# Calculated density and mean nearest-neighbour distance for a set of crystals of space group P-6m2 that contain silver

The table below lists the density and mean nearest-neighbour distance of 7 crystals of space group P-6m2 that contain silver. All values were calculated with PBE in SIESTA 5.4.2.

```
crystal    density (g/cm³)  mean nearest-neighbour distance (Å)
Ag6SeC                 8.3                               2.4989
Sc2AgGeN4              5.1                               2.0709
LaCuAg                 7.4                               2.8432
Li3Ga2Ag3              6.1                               2.8096
Ba2Ag2SeC              6.3                               2.7817
Ag6TeC                 8.2                               2.4998
CoAg3                  9.7                               2.7729
```

The largest mean nearest-neighbour distance in the table belongs to LaCuAg, with 2.8432 Å. The smallest mean nearest-neighbour distance is that of Sc2AgGeN4, with 2.0709 Å. The values given here reveal no systematic dependence of the mean nearest-neighbour distance on the density.